**Table of ionisation energy, minimum direct gap and electron affinity for films that contain chlorine**

The ionisation energy, minimum direct gap and electron affinity in this table rest on calculations with revTPSS in VASP 6.6.1 and cover 6 films that contain chlorine. Before these calculations, a relaxation with r2SCAN fixed the crystal structures.

\begin{tabular}{lrrrrr}
\hline
crystal & crystal structure & film & ionisation energy (eV) & minimum direct gap (eV) & electron affinity (eV) \\
\hline
LiAgCl2(10-10) & R-3m & 8.6 Å & 5.89 & 2.05 & 3.83 \\
Cs2SnCl6(111) & Fm-3m & 18.6 Å & 6.87 & 3.09 & 3.78 \\
CsAgCl2(001) & Cmcm & 11.1 Å & 5.43 & 2.92 & 2.52 \\
LiCl(110) & rock salt & 14.3 Å & 6.79 & 5.53 & 1.26 \\
KClO3(010) & P2\_1/m & 8.4 Å & 6.63 & 5.51 & 1.12 \\
CsClO4(001) & F-43m & 12.1 Å & 7.05 & 5.99 & 1.08 \\
\hline
\end{tabular}

- As a rule, the minimum direct gap is smaller where the electron affinity is larger, with some exceptions.
- Compared with CsAgCl2(001), Cs2SnCl6(111) has a larger electron affinity (3.78 eV against 2.52 eV) and still a minimum direct gap that is larger (3.09 eV against 2.92 eV).
- The minimum direct gap ranges from 2.05 eV for LiAgCl2(10-10) to 5.99 eV for CsClO4(001).